### Crystals of space group R3m that contain sulfur, computed band gap, volume per atom and density

For 14 crystals of space group R3m that contain sulfur, the band gap, volume per atom and density were calculated in SIESTA with AM05. The results are tabulated here. Mean atomic mass is taken from the formula, not from the calculations.

```
crystal      band gap (eV)  volume per atom (Å³)  density (g/cm³)  mean atomic mass (u)
LiBS2                 0.82                15.072              2.3                  20.5
ZnBeS2                2.83                16.888              3.4                  34.6
MgZnSeS               2.11                22.892              3.6                  50.2
MgCdS2                2.02                24.308              3.4                  50.2
GeS                   0.29                19.902              4.4                  52.3
CoPdSO                0.00                12.584              7.0                  53.4
Mg3Zn4Se5S2           1.68                23.682              4.0                  56.7
Zn2SeS                1.66                20.891              4.8                  60.4
Mg3Cd4Se5S2           1.08                26.931              4.3                  70.1
ZnCdSeS               1.27                24.261              4.9                  72.2
CdHgS2                0.41                24.986              6.3                  94.3
Mg3Hg4Se5S2           0.00                27.442              5.8                  95.3
Cd3Hg2Se3S2           0.00                27.931              6.2                 103.9
CdHgSeS               0.00                27.672              6.4                 106.0
```

Cd3Hg2Se3S2 has the largest volume per atom in the table (27.931 Å³), and CoPdSO has the smallest volume per atom (12.584 Å³). In most cases, the mean atomic mass is higher where the volume per atom is larger. MgCdS2 runs against this: its volume per atom is larger than that of Zn2SeS (24.308 Å³ against 20.891 Å³), yet its mean atomic mass is lower (50.2 u against 60.4 u). The mean volume per atom is 27.008 Å³ among the 4 crystals that contain mercury and 20.741 Å³ among the others. Mg3Zn4Se5S2 23.682 Å³, Mg3Cd4Se5S2 26.931 Å³, Mg3Hg4Se5S2 27.442 Å³: one element replaced down the group, the volume per atom up at each step.